## Silicon vacancies: maximum shift of a host atom, defect formation energy and outward shift of the neighbours

Using SevenNet with SevenNet-0, we calculated the maximum shift of a host atom, defect formation energy and outward shift of the neighbours for 7 silicon vacancies. The table shows what came out.

```
crystal  crystal structure                                                                                defect  max. shift of a host atom (Å)  defect formation energy (eV)  mean outward shift of neighbours (Å)
CoNiSi4               R-3m                                           Si vacancy (10-fold site), cell of 23 atoms                          0.115                           0.8                                   0.0
Si                    Ia-3                                                          Si vacancy, cell of 31 atoms                          1.138                           1.2                                  -0.4
SiGe                  P3m1  Si vacancy (site 1 of 3), +1.5% biaxial strain in the (0001) plane, cell of 23 atoms                          0.240                           1.3                                  -0.2
ZrSi2                 Cmcm                                  Si vacancy (next to 4 Si and 4 Zr), cell of 53 atoms                          0.104                           1.6                                   0.0
Si5Ge                 Imm2                                           Si vacancy (next to 4 Si), cell of 29 atoms                          0.262                           2.2                                  -0.2
Si7Sn                 P3m1                                            Si vacancy (site 7 of 7), cell of 31 atoms                          0.219                           2.3                                  -0.1
SiC                   Imm2                   Si vacancy, −3% biaxial strain in the (110) plane, cell of 31 atoms                          0.122                           7.4                                   0.1
```

Of the crystals in the table, the Si vacancy in Si has the largest maximum shift of a host atom, at 1.138 Å, and the Si vacancy in ZrSi2 has the smallest maximum shift of a host atom, at 0.104 Å. As a rule of thumb for this table, the outward shift of the neighbours is smaller in crystals whose maximum shift of a host atom is larger. The tendency does not hold everywhere. Compare the Si vacancy in SiC and the Si vacancy in ZrSi2: the maximum shift of a host atom is 0.122 Å for the Si vacancy in SiC and 0.104 Å for the Si vacancy in ZrSi2, while the outward shift of the neighbours is 0.1 Å for the Si vacancy in SiC and 0.0 Å for the Si vacancy in ZrSi2, so the outward shift of the neighbours of the Si vacancy in SiC is larger.

Each defect is neutral, and its energy is computed for atoms exchanged with the pure elements.